We calculated the density of states near the Fermi level, surface energy and work function of 9 films that contain hafnium with PBE, using GPAW with local orbitals, and the results are collected in the following table.

```
crystal        crystal structure   film  DOS within 0.2 eV of the Fermi level (states/eV per atom)  surface energy (J/m²)  work function (eV)
HfC(001)               rock salt  7.0 Å                                                        0.2                   1.86               3.939
HfNbC2(110)               P4/mmm  6.9 Å                                                        0.3                   1.59               3.407
HfN(001)               rock salt  9.1 Å                                                        0.4                   1.69               2.205
HfPtSi2(100)              Pmn2_1  4.1 Å                                                        0.4                   1.20               4.530
ZrHfN2(110)               P4/mmm  4.6 Å                                                        0.5                   1.61               2.634
HfNbN2(11-20)              P-6m2  9.1 Å                                                        0.5                   2.59               3.934
HfMoC(11-20)                P3m1  4.7 Å                                                        0.6                   2.75               3.413
HfSi(001)                   Pnma  7.9 Å                                                        0.8                   2.32               4.041
HfSn2(0001)               P6_222  5.1 Å                                                        0.9                   1.07               3.850
```

We find no systematic dependence of the density of states near the Fermi level on the surface energy among these crystals.